### Computed band gap and density across crystals of space group I4mm

Calculated with LDA in SIESTA, the band gap and density of 10 crystals of space group I4mm are collected in the table below. Unlike the other columns, the mean atomic mass is taken from the formula rather than calculated.

\begin{tabular}{lrrr}
\hline
crystal & band gap (eV) & mean atomic mass (u) & density (g/cm³) \\
\hline
W3MoO12 & 0.204 & 52.47 & 6.391 \\
Bi3SbBr4O4 & 1.521 & 94.36 & 8.010 \\
Sr4BiSb & 0.000 & 113.54 & 5.327 \\
ZrTiPb2O6 & 2.189 & 64.95 & 8.328 \\
CuSnO2 & 0.000 & 53.56 & 5.880 \\
SnPb3O4 & 0.608 & 100.54 & 8.888 \\
TaNbS5 & 0.000 & 62.02 & 3.134 \\
K4Mg4Sb3As & 1.243 & 57.82 & 3.336 \\
HfTiPb2O6 & 2.263 & 73.68 & 9.606 \\
BaCo2AsP & 0.000 & 72.22 & 6.888 \\
\hline
\end{tabular}

Averaged over the 3 crystals that contain lead, the band gap is 1.687 eV, against 0.424 eV for the rest. Crystals with a higher density mostly have a larger band gap as well, though not in every case. One exception: BaCo2AsP has the higher density (6.888 g/cm³ against 3.336 g/cm³ for K4Mg4Sb3As), yet its band gap (0.000 eV) is smaller than that of K4Mg4Sb3As (1.243 eV).